**Results for volume per atom, density and lattice parameter c of crystals of space group Cm that contain germanium**

In the table that follows, 7 crystals of space group Cm that contain germanium are listed together with their volume per atom, density and lattice parameter c, as calculated with r2SCAN+SOC in the unnamed plane-wave code.

| crystal | volume per atom (Å³) | density (g/cm³) | c (Å) |
|---|---|---|---|
| VMoSiGe3 | 14.32 | 7.6 | 9.2109 |
| VAlMoGe3 | 14.76 | 7.3 | 9.2443 |
| VMoGe3As | 14.88 | 8.2 | 9.3410 |
| Zr4Si7Ge | 16.95 | 5.2 | 7.6959 |
| Zr4Si3Ge5 | 17.69 | 6.4 | 7.7964 |
| Zr4SiGe7 | 18.06 | 6.9 | 7.8365 |
| SiGe5Sn6 | 28.53 | 5.4 | 7.4949 |

The lattice parameter c tends to be smaller where the volume per atom is larger. Comparison of VMoGe3As with VMoSiGe3 shows a departure from this pattern. The volume per atom of VMoGe3As is larger (14.88 Å³ compared with 14.32 Å³), whereas its lattice parameter c is larger (9.3410 Å compared with 9.2109 Å). Another deviation is observed for Zr4SiGe7 and Zr4Si7Ge. Of the two, the larger volume per atom belongs to Zr4SiGe7, at 18.06 Å³ against 16.95 Å³, whereas the lattice parameter c of Zr4SiGe7 is larger, at 7.8365 Å against 7.6959 Å. The volume per atom ranges from 14.32 Å³ for VMoSiGe3 to 28.53 Å³ for SiGe5Sn6.